The lattice parameter a and formation energy of 14 crystals of space group Pmm2 that contain selenium follow. They were calculated with SIESTA, using LDA.

\begin{tabular}{lrr}
\hline
crystal & a (Å) & formation energy (eV/atom) \\
\hline
Mg3CdTe2SeS & 4.339 & -0.9218 \\
MgCdTeSe & 4.401 & -0.7203 \\
ReMo3Se8 & 3.242 & -0.5788 \\
Ta2WMoSe8 & 3.339 & -0.7203 \\
MgHgTeSe & 4.444 & -0.5758 \\
KTiSeO & 3.458 & -1.7684 \\
NbWMo2Se8 & 3.311 & -0.6965 \\
TiTlSeO & 3.351 & -1.4501 \\
NbW2MoSe8 & 3.311 & -0.6571 \\
WMo3Se8 & 3.268 & -0.6914 \\
MgZnTeSe & 4.215 & -0.6895 \\
Mg3CdTe3Se & 4.460 & -0.7675 \\
KInSeO & 3.541 & -1.2166 \\
PdPtTeSe & 3.697 & -0.0474 \\
\hline
\end{tabular}

Of all entries, PdPtTeSe has the highest formation energy: -0.0474 eV/atom. At the other end is KTiSeO, with -1.7684 eV/atom. In this table the lattice parameter a and the formation energy show no clear relation. Compare TiTlSeO and NbW2MoSe8. Lattice parameter a: 3.351 Å and 3.311 Å. Formation energy: -1.4501 eV/atom and -0.6571 eV/atom. Similar lattice parameter a, different formation energy.